**Calculated density and density of states near the Fermi level of crystals of space group I4mm**

The following table covers 6 crystals of space group I4mm. Their density and density of states near the Fermi level are not measured values but results of PBEsol calculations that I carried out with CP2K.

| crystal | density (g/cm³) | DOS within 0.2 eV of the Fermi level (states/eV per atom) |
|---|---|---|
| TiWSe5 | 4.00 | 0.62 |
| LaGa3Rh | 7.67 | 0.60 |
| HfWSe5 | 4.52 | 0.58 |
| ZrWSe5 | 3.92 | 0.56 |
| TaSbS5 | 3.36 | 0.43 |
| LaIrSi3 | 7.66 | 0.30 |

Of the crystals in the table, LaGa3Rh has the highest density (7.67 g/cm³) and TaSbS5 the lowest (3.36 g/cm³). Across this set, the density of states near the Fermi level gives no reliable indication of the density.